**Crystals that contain tantalum compared by formation energies**

Below are formation energies of 8 crystals that contain tantalum. None of the values is measured. They were computed in VASP with r2SCAN. The mean atomic mass is not a calculated result. It follows from the formula.

```
crystal	structure	formation energy (eV/atom)	mean atomic mass (u)
TaVO5	Cmcm	-2.65	44.6
ZrTa2WSi4	Pmm2	-0.21	93.7
La2TaN3O	Immm	-2.07	73.8
TaNbP2	Pmm2	-1.05	84.0
TaNbP2O10	Pm	-2.33	35.4
ScTaS2	P-6m2	-1.11	72.5
LuTaO4	C2/c	-3.55	70.0
Hf6TaC4N3	R3m	-1.42	95.9
```

The trend is positive. A higher formation energy usually comes with a higher mean atomic mass. TaNbP2 and Hf6TaC4N3 form an exception. TaNbP2 has a higher formation energy (-1.05 eV/atom against -1.42 eV/atom). Its mean atomic mass is lower all the same (84.0 u against 95.9 u). Mean formation energy: -2.65 eV/atom for the 4 crystals that contain oxygen, -0.95 eV/atom for all others. The highest formation energy belongs to ZrTa2WSi4, at -0.21 eV/atom. The lowest belongs to LuTaO4, at -3.55 eV/atom.